# Table of crystals that contain tin with their minimum optical phonon frequency, formation energy and maximum zone-centre phonon frequency without LO shift

The table below lists the minimum optical phonon frequency, formation energy and maximum zone-centre phonon frequency without LO shift of 9 crystals that contain tin, all calculated with LDA in SIESTA.

```
crystal,structure,min. optical phonon at Γ (cm⁻¹),formation energy (eV/atom),"max. phonon at Γ, no LO shift (cm⁻¹)"
BaSnSO6,F-43m,-170.39,-1.699,743
ZnSnO2,P4/nmm,-108.55,-1.387,606
CdSn3Te4,P-43m,-31.34,0.066,136
In3Sn2,Fmmm,12.35,0.009,104
NaSnAs,P6_3mc,36.73,-0.334,226
PtSnTe4,P-3m1,39.29,-0.226,169
CdAu3Sn,P3m1,63.48,-0.075,177
CdSn2As2,R-3m,70.00,-0.071,183
LiAlPtSn,F-43m,124.67,-0.546,348
```

At the top end for formation energy is CdSn3Te4 with 0.066 eV/atom. At the bottom is BaSnSO6 with -1.699 eV/atom. Crystals with a higher maximum zone-centre phonon frequency without LO shift mostly have a lower formation energy, though not in every case. A case that breaks the pattern is CdSn2As2. Its maximum zone-centre phonon frequency without LO shift is higher than that of PtSnTe4 (183 cm⁻¹ vs. 169 cm⁻¹), and still its formation energy is higher, -0.071 eV/atom against -0.226 eV/atom for PtSnTe4. Averaged over the 3 crystals that contain cadmium, the formation energy is -0.027 eV/atom, compared with -0.697 eV/atom for the others.

In the table, a frequency with a minus sign is an imaginary frequency. Where one shows up, the structure is not stable in the form it was computed in.